**Calculated mean nearest-neighbour distance, density of states near the Fermi level, surface energy and work function for films that contain platinum**

This table lists the mean nearest-neighbour distance, density of states near the Fermi level, surface energy and work function of 6 films that contain platinum. All values were calculated with r2SCAN in the unnamed code.

```
crystal        crystal structure    film  mean nearest-neighbour distance (Å)  DOS within 0.2 eV of the Fermi level (states/eV per atom)  surface energy (J/m²)  work function (eV)
PtRu3(100)                  Imm2   6.8 Å                                 2.57                                                      1.203                  3.047               4.847
NiPtSi2(010)              Pmc2_1   5.7 Å                                 2.30                                                      0.573                  2.146               4.774
MgPd2Pt5(100)             I4/mmm   9.7 Å                                 2.72                                                      1.121                  2.010               5.153
Cu4Pt(001)                  Immm  19.5 Å                                 2.51                                                      0.362                  1.953               4.417
PdPt2(110)                I4/mmm   7.8 Å                                 2.73                                                      1.671                  1.943               5.463
InPt3(311)            Cu3Au type   4.8 Å                                 2.63                                                      0.956                  1.692               4.849
```

Of all crystals here, PdPt2(110) has the largest work function: 5.463 eV. Cu4Pt(001) has the smallest work function: 4.417 eV. Compare the mean nearest-neighbour distance with the work function. On the whole, a larger mean nearest-neighbour distance comes with a larger work function. Cu4Pt(001) and NiPtSi2(010) break the pattern. Cu4Pt(001) has the larger mean nearest-neighbour distance, at 2.51 Å against 2.30 Å. Its work function, 4.417 eV, is smaller than the 4.774 eV of NiPtSi2(010).